## Outward shift of the neighbours, defect formation energy, gap between filled and empty levels and maximum shift of a host atom computed for oxygen vacancies

Listed below are outward shift of the neighbours, defect formation energy, gap between filled and empty levels and maximum shift of a host atom for 8 oxygen vacancies. None of the values is measured, since all come from PBEsol calculations in VASP.

| crystal | crystal structure | defect | mean outward shift of neighbours (Å) | defect formation energy (eV) | gap between filled and empty levels (eV) | max. shift of a host atom (Å) |
|---|---|---|---|---|---|---|
| TiSi3O8 | Cmmm | O vacancy (site 3 of 3), cell of 23 atoms | 0.032 | 6.150 | 0.28 | 0.1 |
| HfTiO4 | P2_12_12 | O vacancy (next to 1 Hf and 2 Ti), cell of 23 atoms | 0.075 | 6.059 | 0.24 | 0.1 |
| Zr2SiGeO8 | I-4 | O vacancy (next to 1 Si), cell of 23 atoms | -0.193 | 5.845 | 2.05 | 0.2 |
| Ba3HfSn2O9 | P4/mmm | O vacancy (site 4 of 4), cell of 29 atoms | -0.066 | 4.254 | 0.00 | 0.1 |
| SiSn3O8 | Immm | O vacancy (next to 1 Si), cell of 35 atoms | 0.261 | 3.900 | 1.57 | 0.7 |
| MgZn2O3 | P31m | O vacancy (next to 4 Zn), cell of 35 atoms | -0.207 | 3.883 | 2.08 | 0.2 |
| CuRhO2 | R-3m | O vacancy, +3% biaxial strain in the (0001) plane, cell of 27 atoms | -0.195 | 2.975 | 0.69 | 0.4 |
| Ta2O5 | Cmmm | O vacancy (site 2 of 3), −1% biaxial strain in the (001) plane, cell of 27 atoms | -0.044 | 1.788 | 0.68 | 0.2 |

Where the defect formation energy is higher, the maximum shift of a host atom is usually smaller. The O vacancy in SiSn3O8 runs against this tendency when compared with the O vacancy in Ta2O5. Its defect formation energy is higher, with 3.900 eV as opposed to 1.788 eV. Its maximum shift of a host atom, however, is larger, with 0.7 Å as opposed to 0.2 Å. The defect formation energy ranges from 1.788 eV for the O vacancy in Ta2O5 to 6.150 eV for the O vacancy in TiSi3O8. The defect energies assume exchange of atoms with the pure elements. The defects themselves are neutral.